## Crystals that contain selenium: band gaps from calculation

Listed here are 7 crystals that contain selenium together with their band gaps, which were obtained from LDA calculations in CP2K. The geometries used here come from an earlier relaxation with PBE+D3(BJ). The mean atomic mass is not a calculated result but follows directly from the chemical formula.

\begin{tabular}{lrr}
\hline
crystal & band gap (eV) & mean atomic mass (u) \\
\hline
Mo2TeSe2S (P3m1) & 0.42 & 84.92 \\
TiSe2 (CdI2 type) & 0.00 & 68.60 \\
AlGa2In9Te3Se9 (P31m) & 0.25 & 95.56 \\
V2Mo2SeS7 (Pm) & 0.00 & 49.76 \\
GaInSe2 (P6\_3mc) & 0.20 & 85.62 \\
Sc2Bi2Te3Se3 (Cm) & 0.33 & 112.76 \\
Ga4TeSe2S (R3m) & 0.24 & 74.56 \\
\hline
\end{tabular}

In most cases, a higher mean atomic mass goes together with a larger band gap. An exception is AlGa2In9Te3Se9: its mean atomic mass (95.56 u) is higher than that of Mo2TeSe2S (84.92 u), yet its band gap, 0.25 eV, is smaller than that of Mo2TeSe2S (0.42 eV). Close agreement in mean atomic mass between Mo2TeSe2S (84.92 u) and GaInSe2 (85.62 u) is not matched by their band gap, which is 0.42 eV and 0.20 eV.